### Point defects in crystals that contain gallium compared by maximum atomic spin moment and maximum gap near the Fermi level

For 12 point defects in crystals that contain gallium, the maximum atomic spin moment and maximum gap near the Fermi level listed here come from calculations with WC, carried out in SIESTA 5.4.2. All values refer to crystal structures that were relaxed beforehand with PBEsol.

| crystal | crystal structure | defect | max. spin moment of an atom (μB) | max. gap near the Fermi level (eV) |
|---|---|---|---|---|
| Ga2InAs3 | I-4m2 | Ti-doped, cell of 30 atoms | 0.80 | 0.612 |
| GaSe | – | Se-on-Ga antisite, sheet, cell of 36 atoms | 0.37 | 0.842 |
| GaTe | – | Ga-on-Te antisite, sheet, cell of 36 atoms | 0.22 | 0.866 |
| AlGaAg2S4 | I-4 | Ag-on-S antisite, cell of 32 atoms | 0.19 | 1.105 |
| GaInB2N4 | I-4 | B vacancy (site 2 of 2), cell of 31 atoms | 0.52 | 1.600 |
| Ga3AlN4 | P-43m | Al vacancy, cell of 31 atoms | 0.61 | 1.686 |
| SrLaGaO4 | Imm2 | Ga-on-Sr antisite, −1.5% biaxial strain in the (100) plane, cell of 35 atoms | 0.51 | 1.881 |
| GaF3 | R-3c | F interstitial, cell of 33 atoms | 0.67 | 1.919 |
| LuGaO3 | Cm | Lu vacancy (6-fold site), cell of 29 atoms | 0.46 | 2.296 |
| AlGa2InO6 | R3 | In vacancy, cell of 39 atoms | 0.49 | 2.338 |
| Ga2O3 | R-3c | Ga vacancy, cell of 39 atoms | 0.43 | 2.454 |
| Al3GaO6 | R3 | Al vacancy (site 2 of 3), cell of 39 atoms | 0.42 | 4.366 |

At one end of the range stands the Al vacancy in Al3GaO6, whose maximum gap near the Fermi level of 4.366 eV is the largest here. At the other end is Ti-doped Ga2InAs3, with 0.612 eV. Comparing the maximum gap near the Fermi level with the maximum atomic spin moment reveals no obvious pattern among these crystals. Taken as a group, the 5 crystals that contain oxygen reach an average maximum gap near the Fermi level of 2.667 eV, whereas the rest average 1.233 eV.